**Calculated maximum zone-centre phonon frequency without LO shift, minimum optical phonon frequency and bulk modulus for crystals of space group Pnma**

We ran SevenNet-l3i5 calculations in SevenNet 0.13.0 for 7 crystals of space group Pnma. The table gives the resulting maximum zone-centre phonon frequency without LO shift, minimum optical phonon frequency and bulk modulus for each of them.

```
crystal  max. phonon at Γ, no LO shift (cm⁻¹)  min. optical phonon at Γ (cm⁻¹)  bulk modulus (GPa)
In2SnO5                                 819.8                            -73.4                93.5
MgGeO3                                  708.8                            -60.9               186.1
CuAsO                                   578.7                             26.8                61.5
Sc2SnO5                                 834.3                             37.3                82.8
CoReP                                   431.0                             67.9               287.2
HfTaSi                                  379.2                             68.4               150.7
NbReP                                   377.9                             78.4               283.4
```

Looking at the minimum optical phonon frequency column, the values range from -73.4 cm⁻¹ for In2SnO5 up to 78.4 cm⁻¹ for NbReP. In most cases, the crystal with the higher minimum optical phonon frequency has the lower maximum zone-centre phonon frequency without LO shift. Sc2SnO5 and MgGeO3 go against this tendency. With a minimum optical phonon frequency of 37.3 cm⁻¹, Sc2SnO5 is above MgGeO3 (-60.9 cm⁻¹), while the maximum zone-centre phonon frequency without LO shift of Sc2SnO5, 834.3 cm⁻¹, is higher than that of MgGeO3, 708.8 cm⁻¹.

When a phonon frequency appears with a minus sign, read it as an imaginary frequency. The structure is then not stable in this form.